# Results for crystals that contain germanium: minimum direct gaps

Below are the minimum direct gaps of 13 crystals that contain germanium. They were calculated, not measured. The method was LDA, and the program was GPAW 26.7.0. Each crystal structure was first relaxed with r2SCAN. The present values were calculated afterwards. Mean atomic masses come from the formulas alone. No calculation was needed for them.

| crystal | mean atomic mass (u) | minimum direct gap (eV) |
|---|---|---|
| CsGeI3 (cubic perovskite) | 117.2 | 0.520 |
| Ca2Ge (Pnma) | 50.9 | 0.279 |
| Zn2GeSn2O8 (C2/m) | 43.8 | 1.687 |
| Si2GeSnO8 (P3m1) | 31.3 | 2.558 |
| ZrGeO4 (P2_1/c) | 38.0 | 2.316 |
| Si3GeO8 (P2/m) | 23.7 | 3.939 |
| TlGeI3 (R3m) | 131.5 | 1.019 |
| TiGeO4 (P312) | 30.7 | 4.019 |
| SiGeSnO6 (P2) | 35.0 | 2.841 |
| MnGeO3 (R-3) | 35.1 | 1.031 |
| SiGe7 (P-4m2) | 67.1 | 0.194 |
| Sc2Ge2O7 (C2/m) | 31.6 | 4.368 |
| ZrTi2GeO8 (Cm) | 32.3 | 2.882 |

Sorted by minimum direct gap, the table starts with SiGe7 at 0.194 eV. It ends with Sc2Ge2O7 at 4.368 eV. Where the mean atomic mass is higher, the minimum direct gap is mostly smaller. TlGeI3 and Ca2Ge go against this tendency. TlGeI3 has the higher mean atomic mass, 131.5 u against 50.9 u. Yet its minimum direct gap is larger, 1.019 eV against 0.279 eV. Taken together, the 9 crystals that contain oxygen average 2.849 eV in minimum direct gap. The remaining crystals average 0.503 eV.